This data set lists the surface energy, mean nearest-neighbour distance and work function of 8 films that contain tin, all calculated with PBEsol in VASP 6.6.1.

```
crystal	crystal structure	film	surface energy (J/m²)	mean nearest-neighbour distance (Å)	work function (eV)
IrSnO4(110)	I4_1md	4.6 Å	1.555	1.959	5.86
ZnNiSn2(11-20)	P-3m1	8.3 Å	1.016	2.531	4.53
Ni3Sn2Sb2(110)	C2/m	11.4 Å	1.047	2.521	4.50
SnSe(110)	rock salt	18.9 Å	0.427	2.865	4.20
CdAuSn2(10-10)	P-3m1	15.6 Å	0.596	2.794	4.19
ZrNiSn(110)	half-Heusler	6.4 Å	2.082	2.560	4.17
HfSn(11-20)	R-3m	8.0 Å	1.247	2.964	3.74
NaSn2(100)	Fmmm	11.6 Å	0.324	3.099	3.37
```

Looking at the work function and the mean nearest-neighbour distance side by side, one tends to fall as the other rises: a larger work function mostly comes with a smaller mean nearest-neighbour distance. One departure from this trend is SnSe(110): its work function of 4.20 eV is larger than that of ZrNiSn(110) (4.17 eV), yet its mean nearest-neighbour distance, 2.865 Å, is larger than the 2.560 Å of ZrNiSn(110). Among the crystals listed, the largest mean nearest-neighbour distance belongs to NaSn2(100) (3.099 Å) and the smallest mean nearest-neighbour distance to IrSnO4(110) (1.959 Å).